Calculated bulk modulus, heat capacity at 300 K and entropy at 298 K for crystals that contain indium

For 14 crystals that contain indium, the bulk modulus, heat capacity at 300 K and entropy at 298 K were computed at the PBEsol level in VASP and are listed here.

| crystal | structure | bulk modulus (GPa) | isobaric heat capacity at 300 K (J/(K·mol of atoms)) | entropy at 298 K (J/(K·mol of atoms)) |
|---|---|---|---|---|
| InSb | zinc blende | 42.6 | 24 | 44 |
| In2BP3 | I-4m2 | 85.7 | 21 | 26 |
| InHO2 | Pmn2_1 | 136.5 | 15 | 15 |
| AlGaIn2Sb4 | P-42m | 46.4 | 24 | 41 |
| Al2InCu3O6 | C2/m | 163.5 | 19 | 19 |
| AlInSbAs | P3m1 | 54.2 | 23 | 36 |
| InAs | zinc blende | 55.6 | 24 | 39 |
| InBiTe2 | R-3m | 37.9 | 25 | 52 |
| Na2In2SeS3 | Cm | 48.5 | 24 | 35 |
| InAuO2 | P6_3/mmc | 135.7 | 21 | 27 |
| Zr3InN4 | Pm-3m | 226.5 | 21 | 22 |
| Ga2InSbAs2 | I-4m2 | 57.5 | 24 | 37 |
| In4AsP3 | I-42m | 63.6 | 23 | 34 |
| AgInTe2 | R-3m | 62.2 | 26 | 49 |

Zr3InN4 came out with the highest bulk modulus, 226.5 GPa, while InBiTe2 had the lowest bulk modulus, 37.9 GPa. As a tendency, a higher entropy at 298 K went with a lower bulk modulus in this table. The trend did not hold for AgInTe2 and Na2In2SeS3: AgInTe2 had the higher entropy at 298 K (49 J/(K·mol of atoms), against 35 J/(K·mol of atoms) for Na2In2SeS3), but its bulk modulus, 62.2 GPa, was higher than that of Na2In2SeS3, 48.5 GPa. The trend also failed for Zr3InN4 and InHO2. Although Zr3InN4 had a higher entropy at 298 K than InHO2 (22 J/(K·mol of atoms) vs. 15 J/(K·mol of atoms)), the bulk modulus of Zr3InN4 (226.5 GPa) was higher than that of InHO2 (136.5 GPa).